Each row of the table is one of 10 crystals of four elements, and the columns give the density of states near the Fermi level, formation energy, net spin moment per atom and mean nearest-neighbour distance. These values were obtained by calculation with PBEsol in VASP.

<table>
<tr><th>crystal</th><th>DOS within 0.2 eV of the Fermi level (states/eV per atom)</th><th>formation energy (eV/atom)</th><th>net moment per atom (μB)</th><th>mean nearest-neighbour distance (Å)</th></tr>
<tr><td>K2MnAgF6 (Fm-3m)</td><td>0.197</td><td>−2.3173</td><td>0.400</td><td>2.1891</td></tr>
<tr><td>BaMn2SnO6 (P4/mmm)</td><td>0.228</td><td>−1.8716</td><td>0.599</td><td>2.0599</td></tr>
<tr><td>BaSrCrO3 (Imm2)</td><td>0.308</td><td>−2.3233</td><td>0.488</td><td>2.1732</td></tr>
<tr><td>La2AlCoO6 (P4/mmm)</td><td>0.343</td><td>−2.8918</td><td>0.112</td><td>2.0378</td></tr>
<tr><td>Li2NbOsO6 (R-3)</td><td>0.470</td><td>−1.9910</td><td>0.182</td><td>1.9566</td></tr>
<tr><td>Sr2CrPbO6 (Fm-3m)</td><td>0.512</td><td>−2.0597</td><td>0.200</td><td>2.1045</td></tr>
<tr><td>AlFeCoNi (P4mm)</td><td>0.918</td><td>−0.2861</td><td>1.092</td><td>2.4307</td></tr>
<tr><td>ZrVNiSi2 (I-4m2)</td><td>1.020</td><td>−0.6036</td><td>0.092</td><td>2.4458</td></tr>
<tr><td>FeCo2NiB2 (Cm)</td><td>1.058</td><td>−0.3032</td><td>0.602</td><td>2.1016</td></tr>
<tr><td>FeNiSbBr (P3m1)</td><td>1.288</td><td>0.1190</td><td>0.508</td><td>2.5615</td></tr>
</table>

Sort the rows by density of states near the Fermi level and the formation energy mostly climbs along with it, so a higher density of states near the Fermi level usually means a higher formation energy. Not every pair follows this rule. La2AlCoO6 has a higher density of states near the Fermi level than K2MnAgF6 (0.343 states/eV per atom against 0.197 states/eV per atom), yet its formation energy is lower: −2.8918 eV/atom against −2.3173 eV/atom.

We can also point to Sr2CrPbO6 and BaMn2SnO6 as an exception. The values of density of states near the Fermi level are 0.512 states/eV per atom and 0.228 states/eV per atom, so Sr2CrPbO6 has the higher density of states near the Fermi level. Its formation energy, though, is lower than that of BaMn2SnO6, with −2.0597 eV/atom against −1.8716 eV/atom. The highest density of states near the Fermi level belongs to FeNiSbBr (1.288 states/eV per atom), the lowest to K2MnAgF6 (0.197 states/eV per atom). Averaged over the 4 crystals that contain nickel, the density of states near the Fermi level is 1.071 states/eV per atom, compared with 0.343 states/eV per atom for the remaining crystals.